Computed values for point defects in crystals that contain aluminium: density of states near the Fermi level, change in volume per atom and distance to the site's neighbours

Below are the density of states near the Fermi level, change in volume per atom and distance to the site's neighbours of 10 point defects in crystals that contain aluminium. None of these numbers comes from experiment. They were all calculated in VASP 6.6.1 at the PBE level.

| crystal | crystal structure | defect | DOS within 0.4 eV of the Fermi level (states/eV per atom) | change in volume (%) | mean distance to neighbours (Å) |
|---|---|---|---|---|---|
| Hf2Al3Pd | R-3m | Au-doped, cell of 24 atoms | 0.77 | 0.52 | 2.6493 |
| TiAl4Cu | P4/nmm | V-doped, cell of 24 atoms | 0.67 | -1.42 | 2.6447 |
| AlNi | P4/mmm | 12.5% Fe, −1% biaxial strain in the (001) plane | 0.49 | -0.54 | 2.4883 |
| Al2NiAgRu | I4mm | Ir-doped, cell of 25 atoms | 0.45 | 0.19 | 2.6959 |
| Al | fcc | 6.25% In | 0.40 | 3.97 | 2.9582 |
| TiAlAs | Fdd2 | Hf-doped, +2.4% biaxial strain in the (001) plane, cell of 24 atoms | 0.39 | 0.61 | 2.8778 |
| Zn2Al5 | C2/m | 10% Ge | 0.37 | 1.18 | 2.8777 |
| Hf5Al2C3 | R-3m | S-doped, cell of 30 atoms | 0.32 | 1.46 | 2.4344 |
| Al5W | P6_322 | In-doped, cell of 36 atoms | 0.19 | 1.39 | 2.8577 |
| Hf3Al4C6 | R-3m | 25% Sn | 0.08 | 4.73 | 2.2072 |

A rough rule holds in this set. A higher density of states near the Fermi level tends to come with a smaller change in volume per atom. Treat it as a tendency only. The trend does not hold for every pair. Compare Au-doped Hf2Al3Pd with AlNi with 12.5% Fe. The density of states near the Fermi level of Au-doped Hf2Al3Pd is 0.77 states/eV per atom, that of AlNi with 12.5% Fe is 0.49 states/eV per atom. But the change in volume per atom of Au-doped Hf2Al3Pd is larger, at 0.52 % against -0.54 %.